Transverse speed of sound, shear modulus and longitudinal speed of sound of crystals that contain nitrogen

Below are calculated values of the transverse speed of sound, shear modulus and longitudinal speed of sound for 16 crystals that contain nitrogen. The method throughout was PBEsol, run in the unnamed plane-wave code.

| crystal | structure | transverse speed of sound (km/s) | shear modulus (GPa) | longitudinal speed of sound (km/s) |
|---|---|---|---|---|
| SbNO | I2_12_12_1 | 1.54 | 10 | 2.85 |
| LiMg4B3N6 | Im-3m | 4.61 | 54 | 8.42 |
| GaIn3N4 | Pm | 3.02 | 62 | 5.78 |
| Zr2TiN | P6_3/mmc | 3.36 | 70 | 6.14 |
| MgGeN2 | P3m1 | 4.05 | 71 | 7.32 |
| Si2SnN4 | Pm | 4.00 | 73 | 7.30 |
| ZnGeN2 | R3m | 3.64 | 79 | 6.70 |
| Al2Ga4PN5 | C2 | 4.29 | 89 | 7.63 |
| ScInN2 | Fd-3m | 4.09 | 110 | 7.22 |
| ZrMoN2 | P4/mmm | 3.92 | 127 | 7.59 |
| YSc4InN6 | Pm | 5.00 | 135 | 8.33 |
| Sc5AlN6 | C2/m | 6.08 | 162 | 9.97 |
| TiCrCN | P4/mmm | 5.47 | 176 | 9.19 |
| Ta5Nb3N8 | Amm2 | 4.17 | 224 | 7.13 |
| TaN | WC type | 4.11 | 257 | 6.81 |
| V2WCN2 | P3m1 | 5.20 | 268 | 8.53 |

The shear modulus is highest for V2WCN2 (268 GPa) and lowest for SbNO (10 GPa). Transverse speed of sound and shear modulus broadly go together here: a higher transverse speed of sound usually comes with a higher shear modulus. LiMg4B3N6 goes against this: its transverse speed of sound is higher than that of ZrMoN2 (4.61 km/s against 3.92 km/s), yet its shear modulus is lower (54 GPa against 127 GPa). Another pair that goes against the trend is YSc4InN6 and TaN. The transverse speed of sound of YSc4InN6 is higher (5.00 km/s vs 4.11 km/s), but its shear modulus of 135 GPa is lower than the 257 GPa of TaN. Although the transverse speed of sound of ScInN2 (4.09 km/s) is close to that of TaN (4.11 km/s), the shear modulus is quite different, 110 GPa for ScInN2 and 257 GPa for TaN.